For 18 crystals of two elements, bulk modulus, Debye temperature and shear modulus were computed with LDA, using SIESTA, and are collected below. The column for mean atomic mass is fixed by each formula and was not calculated.

| crystal | structure | bulk modulus (GPa) | elastic Debye temperature (K) | mean atomic mass (u) | shear modulus (GPa) |
|---|---|---|---|---|---|
| NbN | wurtzite | 255 | 375.6 | 53.5 | 47.05 |
| ZrGe | rock salt | 130 | 349.4 | 81.9 | 55.64 |
| Ir2P | antifluorite | 327 | 358.2 | 138.5 | 109.50 |
| Ru3W | Pmmm | 362 | 481.3 | 121.8 | 177.07 |
| BiO2 | C2/c | 125 | 328.1 | 80.3 | 53.73 |
| ZnAu3 | Cu3Au type | 178 | 172.5 | 164.1 | 28.16 |
| Mg3P | Cu3Au type | 55 | 360.6 | 26.0 | 18.98 |
| CrN | rock salt | 325 | 677.6 | 33.0 | 112.33 |
| ScSi3 | Cu3Au type | 104 | 512.3 | 32.3 | 52.04 |
| ZnPd | P4/mmm | 191 | 337.0 | 85.9 | 61.13 |
| HgSe | rock salt | 92 | 196.4 | 139.8 | 28.36 |
| Si7Ge | I-42m | 90 | 565.6 | 33.7 | 60.36 |
| InTe | NiAs type | 50 | 205.2 | 121.2 | 24.95 |
| ScRh | CsCl type | 174 | 384.2 | 73.9 | 64.78 |
| ScAl3 | Cu3Au type | 93 | 636.6 | 31.5 | 77.68 |
| ScIr3 | Cu3Au type | 292 | 372.1 | 155.4 | 132.54 |
| FeNi3 | Cu3Au type | 269 | 556.9 | 58.0 | 124.47 |
| TaN | rock salt | 376 | 438.0 | 97.5 | 127.57 |

- At the top of the range sits TaN, with a bulk modulus of 376 GPa. InTe is at the bottom with 50 GPa.
- Set side by side, bulk modulus and shear modulus mostly move in the same direction, a higher bulk modulus going with a higher shear modulus.
- An exception is NbN against ScAl3. Its bulk modulus is higher (255 GPa against 93 GPa), yet its shear modulus is lower (47.05 GPa against 77.68 GPa).
- The 3 crystals that contain nitrogen have a mean bulk modulus of 319 GPa, against 169 GPa for the rest.